## Calculated volume per atom and formation energy of crystals of three elements

For 10 crystals of three elements, the volume per atom and formation energy were calculated with PBE in CP2K. The values are collected in the following table.

| crystal | volume per atom (Å³) | formation energy (eV/atom) |
|---|---|---|
| PbTiO3 (Amm2) | 13.1 | −2.3008 |
| ScZrH4 (R-3m) | 9.1 | −0.6588 |
| LaZn2B (P6_222) | 19.2 | 0.0207 |
| HfSiGe2 (P3m1) | 25.4 | 0.3331 |
| ZrTiSi2 (Pmc2_1) | 16.4 | −0.8347 |
| Ta2Nb3N5 (Amm2) | 10.9 | −1.2606 |
| SiGeSn (P3m1) | 26.7 | 0.1391 |
| CdAl2O4 (spinel) | 10.9 | −2.3902 |
| Ge3SnPb4 (R3m) | 35.0 | 0.2071 |
| ZrTeO (P2_13) | 19.0 | −1.9789 |

The highest formation energy in the table belongs to HfSiGe2 (0.3331 eV/atom), the lowest to CdAl2O4 (−2.3902 eV/atom). A crystal with a higher formation energy usually also has a larger volume per atom, with some exceptions. The trend does not hold for ScZrH4 and PbTiO3. Although the formation energy of ScZrH4 is higher, at −0.6588 eV/atom compared with −2.3008 eV/atom, its volume per atom is smaller: 9.1 Å³ against 13.1 Å³. Averaged over the 3 crystals that contain oxygen, the formation energy is −2.2233 eV/atom. For the remaining crystals the mean is −0.2934 eV/atom.